### On the band gaps of crystals of space group Pm-3m that contain oxygen

The following table gives the calculated band gaps of 6 crystals of space group Pm-3m that contain oxygen. The calculations were carried out with r2SCAN in VASP 6.6.1. The structures used here had previously been relaxed with PBEsol. The mean atomic mass is included for comparison. It is obtained from the formula rather than from the calculations.

```
crystal  band gap (eV)  mean atomic mass (u)
Ba3CdO4          0.000                 73.55
Fe3NiO           0.000                 48.45
K3AuO            0.700                 66.05
Ba3GeO4          1.617                 68.58
Ca4SO3           3.356                 30.05
Li8SO3           3.987                 11.30
```

The band gap tends to be smaller where the mean atomic mass is higher. Comparison of Ba3GeO4 with Fe3NiO shows a departure from this pattern. The mean atomic mass of Ba3GeO4 is higher (68.58 u compared with 48.45 u), whereas its band gap is larger (1.617 eV compared with 0.000 eV).